# Computed c-axis thermal expansion coefficient at 300 K, longitudinal speed of sound, density and minimum optical phonon frequency for a set of crystals of space group P-3m1

This table collects the calculated c-axis thermal expansion coefficient at 300 K, longitudinal speed of sound, density and minimum optical phonon frequency of 12 crystals of space group P-3m1. UPET 0.3.1 serves for all calculations, which use PET-OMAD-S.

| crystal | c-axis thermal expansion coefficient at 300 K (×10⁻⁶/K) | longitudinal speed of sound (km/s) | density (g/cm³) | min. optical phonon at Γ (cm⁻¹) |
|---|---|---|---|---|
| SrAl2Si2 | 14.46 | 5.93 | 2.967 | 115.6 |
| SrCd2As2 | 19.18 | 3.82 | 6.133 | 61.0 |
| SnPb2S3 | 24.28 | 3.53 | 6.965 | 44.8 |
| VMoC2 | 2.15 | 9.07 | 7.387 | 204.8 |
| SnPb2Se3 | 17.32 | 3.16 | 7.680 | 41.6 |
| CdPb2Se3 | 54.41 | 3.19 | 8.055 | 47.2 |
| Pb3TeSe2 | 16.97 | 3.03 | 8.361 | 41.9 |
| Ti2TaC2N | 3.60 | 7.56 | 8.664 | 158.7 |
| Zr2TaC2N | 4.43 | 6.98 | 9.448 | 142.3 |
| HfTaC2 | 6.48 | 5.86 | 13.119 | 85.7 |
| Hf2TaC2N | 5.57 | 5.96 | 13.867 | 109.3 |
| IrRu | 7.50 | 5.81 | 17.825 | 105.1 |

A larger c-axis thermal expansion coefficient at 300 K mostly goes with a lower longitudinal speed of sound in this set. Compared with Pb3TeSe2, SnPb2S3 has a larger c-axis thermal expansion coefficient at 300 K (24.28 ×10⁻⁶/K against 16.97 ×10⁻⁶/K), yet a higher longitudinal speed of sound (3.53 km/s against 3.03 km/s), contrary to the trend. Averaged over the 4 crystals that contain lead, the c-axis thermal expansion coefficient at 300 K is 28.24 ×10⁻⁶/K. The other crystals give a mean of 7.92 ×10⁻⁶/K. Of all entries, CdPb2Se3 shows the largest c-axis thermal expansion coefficient at 300 K, at 54.41 ×10⁻⁶/K, while VMoC2 shows the smallest c-axis thermal expansion coefficient at 300 K, at 2.15 ×10⁻⁶/K. In the series Ti2TaC2N 3.60 ×10⁻⁶/K, Zr2TaC2N 4.43 ×10⁻⁶/K, Hf2TaC2N 5.57 ×10⁻⁶/K, one element moves down its group of the periodic table, and the c-axis thermal expansion coefficient at 300 K increases with every step.